This table gives calculated values of the defect formation energy and maximum gap near the Fermi level for 11 point defects in crystals that contain aluminium, with every calculation done in VASP 6.6.1 at the LDA level.

```
crystal	crystal structure	defect	defect formation energy (eV)	max. gap near the Fermi level (eV)
ZnAl2O4	spinel	Li interstitial, cell of 29 atoms	2.79	4.190
ScAlO3	R-3	Al vacancy, cell of 39 atoms	13.03	4.122
GaAl3N4	P-43m	H interstitial, cell of 33 atoms	2.94	3.119
Ga3AlN4	Cmm2	Ga-on-Al antisite, +1% biaxial strain in the (110) plane, cell of 32 atoms	1.80	2.233
Al2AsP	R3m	P vacancy, cell of 51 atoms	4.15	0.889
AlAs	wurtzite	As vacancy, cell of 35 atoms	3.03	0.698
Al6As5P	P3m1	Al vacancy (site 1 of 6), cell of 35 atoms	3.99	0.663
ScAlN2	R-3m	Al-on-Sc antisite, +2% biaxial strain in the (0001) plane, cell of 32 atoms	1.91	0.598
Al4GaAs5	Imm2	As vacancy (next to 2 Al and 2 Ga), cell of 29 atoms	3.66	0.532
AlGa4As5	Cm	Ga-on-As antisite (site 1 of 5), cell of 30 atoms	2.06	0.515
YSc2AlN4	R3m	Y vacancy, cell of 31 atoms	8.16	0.433
```

Comparing the defect formation energy with the maximum gap near the Fermi level, no clear relation between the two can be seen for these crystals. The two ends of the range of maximum gap near the Fermi level are the Li interstitial in ZnAl2O4, with the largest maximum gap near the Fermi level of 4.190 eV, and the Y vacancy in YSc2AlN4, with the smallest maximum gap near the Fermi level of 0.433 eV.

The defects are taken to be neutral, and their energies are given for atoms exchanged with the pure elements.